Films with (101) faces that contain aluminium and their surface energy and density of states near the Fermi level

We calculated the surface energy and density of states near the Fermi level of 8 films with (101) faces that contain aluminium with r2SCAN, using VASP. The results are given in the table.

| crystal | crystal structure | film | surface energy (J/m²) | DOS within 0.2 eV of the Fermi level (states/eV per atom) |
|---|---|---|---|---|
| Ti4AlRu5(101) | P4/mmm | 8.9 Å | 3.1 | 0.4 |
| Al3Ru2(101) | I4/mmm | 6.0 Å | 2.7 | 0.5 |
| Al4Ni5Cu(101) | P4/mmm | 11.3 Å | 2.5 | 0.5 |
| CrAl(101) | P4/nmm | 10.6 Å | 2.6 | 0.6 |
| Sc3AlCu2(101) | P4/mmm | 12.3 Å | 1.7 | 0.7 |
| Ti5AlSb2(101) | I4/mcm | 4.6 Å | 1.6 | 1.3 |
| TiAl(101) | P4/mmm | 4.6 Å | 1.9 | 1.4 |
| Th2Al(101) | I4/mcm | 4.5 Å | 1.3 | 1.5 |

Th2Al(101) has the highest density of states near the Fermi level, at 1.5 states/eV per atom, and Ti4AlRu5(101) the lowest, at 0.4 states/eV per atom. Where the surface energy is higher, the density of states near the Fermi level is usually lower. Compare CrAl(101) and Al4Ni5Cu(101). The surface energy is 2.6 J/m² for CrAl(101) and 2.5 J/m² for Al4Ni5Cu(101). The density of states near the Fermi level of CrAl(101), 0.6 states/eV per atom, is nevertheless higher than that of Al4Ni5Cu(101), 0.5 states/eV per atom.